Computed Debye temperature, longitudinal speed of sound and bulk modulus for crystals of space group P4/mmm that contain nitrogen

Using MACE at the MACE-MPA-0 level, we obtained the Debye temperature, longitudinal speed of sound and bulk modulus of 15 crystals of space group P4/mmm that contain nitrogen, as listed below.

| crystal | elastic Debye temperature (K) | longitudinal speed of sound (km/s) | bulk modulus (GPa) |
|---|---|---|---|
| HfGeN2 | 338 | 4.881 | 163.4 |
| LiAu2N | 191 | 3.095 | 62.7 |
| ZrCrCN | 713 | 7.992 | 221.8 |
| Li2PbAsN | 272 | 3.884 | 59.1 |
| YSc2AlN4 | 748 | 8.698 | 181.6 |
| ZrHfTi2N4 | 604 | 7.361 | 259.3 |
| TiMoN2 | 519 | 7.282 | 280.1 |
| Hf5WN6 | 424 | 5.691 | 301.6 |
| ZrTiN2 | 666 | 8.215 | 254.2 |
| Mn6ZnHgCN | 428 | 5.198 | 129.8 |
| ZrNbCN | 643 | 8.052 | 289.0 |
| ZrRuN2 | 442 | 6.720 | 277.6 |
| LuMgNO | 602 | 6.774 | 181.8 |
| Y2PN | 479 | 6.525 | 109.4 |
| HfVN2 | 490 | 6.107 | 239.0 |

The Debye temperature ranges from 191 K for LiAu2N to 748 K for YSc2AlN4. A higher longitudinal speed of sound is, for most entries, accompanied by a higher Debye temperature. Exceptions do occur. ZrRuN2 has a higher longitudinal speed of sound than HfVN2 (6.720 km/s against 6.107 km/s), yet its Debye temperature is lower (442 K against 490 K). Averaged over the 5 crystals that contain zirconium, the Debye temperature is 614 K. The remaining ones average 449 K.